The table below lists the volume per atom, formation energy and lattice parameter b of 17 crystals of space group Pm that contain tellurium, calculated with rev-vdW-DF2 in VASP. The column with the mean atomic mass was not calculated in the simulations but taken from the formula of each crystal.

| crystal | volume per atom (Å³) | formation energy (eV/atom) | mean atomic mass (u) | b (Å) |
|---|---|---|---|---|
| Pt3MoTe3Se4S | 22.3 | −0.1338 | 117.7 | 3.493 |
| W3MoTe3S5 | 21.1 | −0.6312 | 99.2 | 3.301 |
| PdReTe2Se2 | 22.7 | −0.0691 | 117.6 | 3.486 |
| WMo3Te8 | 25.7 | −0.2009 | 124.4 | 3.504 |
| Sn4TeSe3 | 28.6 | −0.4157 | 104.9 | 4.264 |
| TiTeSe2 | 23.0 | −0.7405 | 83.4 | 3.571 |
| Hf2W2Te5S3 | 24.1 | −0.5836 | 121.6 | 3.346 |
| Zr4Te5SeS2 | 28.1 | −1.0240 | 95.5 | 3.795 |
| HfWMo2Te7Se | 25.7 | −0.3447 | 127.2 | 3.573 |
| Ti4Te7S | 26.0 | −0.7000 | 93.1 | 3.692 |
| W4Te7S | 24.6 | −0.1454 | 138.4 | 3.487 |
| Pt2Mo2Te3Se4S | 22.6 | −0.2432 | 109.4 | 3.533 |
| Re4TeSe4S3 | 20.2 | −0.2472 | 107.0 | 3.119 |
| Bi3SbTe4Se2 | 32.4 | −0.2705 | 141.7 | 4.303 |
| Zr2Te5S | 28.1 | −0.8107 | 106.6 | 3.873 |
| Hf2W2Te6SeS | 26.1 | −0.4655 | 133.4 | 3.589 |
| Pb4TeSeS2 | 29.6 | −0.5320 | 137.4 | 4.356 |

On the whole, the lattice parameter b rises with the volume per atom: where the volume per atom is larger, the lattice parameter b is mostly larger too. Hf2W2Te5S3 and Pt3MoTe3Se4S go against this tendency. The volume per atom is 24.1 Å³ for Hf2W2Te5S3 and 22.3 Å³ for Pt3MoTe3Se4S, so it is larger for Hf2W2Te5S3, but the lattice parameter b of Hf2W2Te5S3 is smaller: 3.346 Å compared with 3.493 Å.